Band gap, mean nearest-neighbour distance and density for a set of crystals that contain aluminium

Below you will find 10 crystals that contain aluminium, together with their band gap, mean nearest-neighbour distance and density. These numbers were calculated using ABINIT and RPBE. Only the mean atomic mass column was not calculated in this way: it is taken from the formula.

```
crystal    structure  band gap (eV)  mean nearest-neighbour distance (Å)  mean atomic mass (u)  density (g/cm³)
Al2AsP         P-4m2           1.39                               2.4339                  40.0            2.938
Al2PN           P3m1           0.00                               2.0412                  24.7            2.672
Al4As3P        P-43m           1.50                               2.4506                  45.5            3.242
ScAlN2         P-6m2           1.68                               2.0526                  25.0            3.445
TiAl         WC type           0.00                               2.8767                  37.4            3.632
Al4AsP3        P-43m           1.43                               2.4166                  34.5            2.612
AlP      zinc blende           1.75                               2.3994                  29.0            2.263
YAlN2          P-6m2           0.28                               2.1791                  36.0            4.148
AlAs     zinc blende           1.61                               2.4983                  51.0            3.525
GaAlN2         P-4m2           2.51                               1.9368                  31.2            4.519
```

Of the crystals in the table, TiAl has the largest mean nearest-neighbour distance, at 2.8767 Å, and GaAlN2 has the smallest, at 1.9368 Å. In most cases, a crystal whose mean atomic mass is higher also has a larger mean nearest-neighbour distance. Not every pair follows this. The mean nearest-neighbour distance of Al4As3P (2.4506 Å) is smaller than that of TiAl (2.8767 Å), even though Al4As3P has a higher mean atomic mass, 45.5 u against 37.4 u.

It is worth knowing that RPBE usually underestimates band gaps compared with measurements.